This table collects calculated shear modulus and Poisson's ratio for 13 crystals that contain barium, obtained with AM05 as implemented in SIESTA.

```
crystal	structure	shear modulus (GPa)	Poisson's ratio
BaYO3	Imma	40	0.32
BaClF	P4/nmm	20	0.31
BaCu2S2	I4/mmm	38	0.28
BaSr2Nb3O9	P-3m1	96	0.28
BaNbO3	cubic perovskite	102	0.26
BaTiO3	R3m	68	0.26
BaMg2Bi2	P-3m1	22	0.24
Ba2TaAlO6	Fm-3m	110	0.24
Ba2ZrHfO6	P4/mmm	103	0.23
Ba3GeO	Pm-3m	27	0.23
Ba6GeSnO2	Fm-3m	28	0.22
Ba3SnO	Pm-3m	28	0.22
BaSnO3	cubic perovskite	95	0.21
```

No clear connection between shear modulus and Poisson's ratio appears in these data. For BaSr2Nb3O9 and BaSnO3, the shear modulus is nearly identical (96 GPa, 95 GPa), while the Poisson's ratio is 0.28 and 0.21 respectively. Of all entries, Ba2TaAlO6 has the highest shear modulus (110 GPa) and BaClF the lowest (20 GPa).